This table holds maximum shift of a host atom and defect formation energy for 12 point defects in crystals that contain oxygen. The calculations used PBE as implemented in the unnamed plane-wave code.

```
crystal     crystal structure                                             defect  max. shift of a host atom (Å)  defect formation energy (eV)
ScInCdO4                  R3m                  Sc interstitial, cell of 29 atoms                           2.05                        -1.526
Mg3AlGaO6                 R3m                  Al interstitial, cell of 45 atoms                           1.33                         2.201
ZrTiPb2O6                Pmm2                Zr-on-Pb antisite, cell of 30 atoms                           1.06                        -2.014
Mn5O8                    C2/m                  Mn interstitial, cell of 27 atoms                           0.44                         1.319
SrCdAg4O4                  C2          O vacancy (4-fold site), cell of 29 atoms                           0.42                         1.929
LaYNb2O8                   C2                  Nb interstitial, cell of 25 atoms                           0.28                         2.833
Sc2AlGaO6                  R3          O vacancy (site 2 of 2), cell of 39 atoms                           0.26                         5.821
Mg2ZnHgO4                Amm2                Zn-on-Hg antisite, cell of 32 atoms                           0.24                        -2.612
Ti3GeO8                  P2/m         Ti vacancy (site 1 of 2), cell of 47 atoms                           0.20                        14.205
MgZn3Cd2O6                 Cm  Cd-on-Zn antisite (site 1 of 3), cell of 36 atoms                           0.19                         1.009
MgCd4O5                  Immm  Mg-on-Cd antisite (site 2 of 2), cell of 30 atoms                           0.15                        -2.913
Cd2SnO4                  Pbam                Sn-on-Cd antisite, cell of 28 atoms                           0.06                         0.354
```

The Sc interstitial in ScInCdO4 has the largest maximum shift of a host atom, at 2.05 Å. The Sn-on-Cd antisite in Cd2SnO4 has the smallest maximum shift of a host atom, at 0.06 Å. The maximum shift of a host atom and the defect formation energy show no clear relation in this table.